**Table of ionisation energy, in-plane Young's modulus and band gap for single layers that contain nitrogen**

The table lists the ionisation energy, in-plane Young's modulus and band gap of 6 single layers that contain nitrogen, as calculated with r2SCAN in VASP.

| crystal | ionisation energy (eV) | in-plane Young's modulus (N/m) | band gap (eV) |
|---|---|---|---|
| B3P2N | 4.52 | 173.7 | 1.2 |
| Ga3P2N | 5.07 | 79.9 | 1.7 |
| AlN | 5.56 | 122.7 | 3.5 |
| BN | 6.03 | 289.9 | 5.2 |
| AlB2N3 | 5.65 | 196.4 | 4.4 |
| AlBN2 | 5.53 | 158.4 | 3.9 |

A larger band gap is in general accompanied by a higher in-plane Young's modulus. An exception is formed by AlN and B3P2N: AlN has the larger band gap (3.5 eV against 1.2 eV), yet its in-plane Young's modulus is lower (122.7 N/m against 173.7 N/m).